# Comparing band gaps among crystals of three elements

Using GPAW with PBEsol+D3, the band gaps were calculated for 11 crystals of three elements, and the results are gathered in the table. We used crystal structures relaxed earlier with r2SCAN+D3(BJ). The mean atomic mass is included for reference. It follows from the formula and is not an outcome of the calculations.

```
crystal         band gap (eV)  mean atomic mass (u)
AlB6N7 (Fmm2)             3.1                 13.56
SnBiBr (P3m1)             0.0                135.86
In4Se3S (Cm)              0.4                 91.03
BiBrO (P4/nmm)            2.0                101.63
H8C9S (P2_1/c)            2.6                  8.23
CuSnO2 (P4mm)             0.0                 53.56
SnPbI6 (R3)               0.7                135.91
Ga4Se3S (Cm)              1.1                 68.48
MgSnO2 (P4mm)             1.5                 43.75
AlBN2 (Pmm2)              2.4                 16.45
Sn2SeS3 (Cm)              1.1                 68.76
```

Splitting the table helps here: the 5 crystals that contain tin average 0.7 eV in band gap, the remaining ones 1.9 eV. There is a general trend for the band gap to be smaller where the mean atomic mass is higher. BiBrO does not fit this tendency: its mean atomic mass is higher than that of CuSnO2 (101.63 u against 53.56 u), yet its band gap is larger (2.0 eV against 0.0 eV).